Results for crystals that contain rubidium: Poisson's ratio, density and transverse speed of sound

The table lists the Poisson's ratio, density and transverse speed of sound of 20 crystals that contain rubidium, calculated with PBEsol in VASP 6.6.1.

```
crystal            structure  Poisson's ratio  density (g/cm³)  transverse speed of sound (km/s)
RbMnH3      cubic perovskite           0.2021              3.8                              2.98
RbIO3                    R3m           0.2292              4.8                              1.94
CsRbPtCl6              F-43m           0.2582              4.1                              1.32
CsRbSnCl6              F-43m           0.2673              3.4                              1.39
RbHf2AlO6             P4/mmm           0.2704              6.6                              3.60
Rb2NaRhF6              Fm-3m           0.2704              4.5                              2.35
RbNaS3                Cmc2_1           0.2738              2.5                              1.95
RbK3Cl4                Pm-3m           0.2766              2.3                              2.05
Rb3KF4                 Pm-3m           0.2843              3.6                              2.05
Rb4I3F                 Pm-3m           0.2862              3.5                              1.32
RbKTc2O8                 I-4           0.2906              3.5                              1.70
RbLiI2                P4/mmm           0.2944              3.6                              1.37
Rb3KZnP2                 R3m           0.2951              2.8                              1.69
Rb3LiI4                Pm-3m           0.2964              3.6                              1.27
RbAg2I3                 Cmcm           0.2987              5.1                              1.08
CsRb3I4                Pm-3m           0.2995              3.7                              1.16
Rb2PtH4               I4/mmm           0.3039              4.3                              1.28
RbK2Au3Sb2               R3m           0.3201              6.8                              1.14
CsRbPt3S4               Fmm2           0.3308              6.7                              1.18
Rb2O            antifluorite           0.3362              4.1                              1.56
```

The highest Poisson's ratio was found for Rb2O, at 0.3362. The lowest Poisson's ratio belonged to RbMnH3, at 0.2021. A higher Poisson's ratio generally went together with a lower transverse speed of sound. Against this tendency, the transverse speed of sound of Rb3KF4 (2.05 km/s) was higher than that of CsRbPtCl6 (1.32 km/s), even though its Poisson's ratio was higher (0.2843 against 0.2582). Another exception was found for Rb2O and Rb3LiI4. The Poisson's ratio of Rb2O, 0.3362, was higher than that of Rb3LiI4, 0.2964, but the transverse speed of sound of Rb2O, 1.56 km/s, was higher than that of Rb3LiI4, 1.27 km/s. A similar Poisson's ratio did not mean a similar transverse speed of sound: CsRbSnCl6 and RbHf2AlO6 had 0.2673 and 0.2704, yet 1.39 km/s and 3.60 km/s.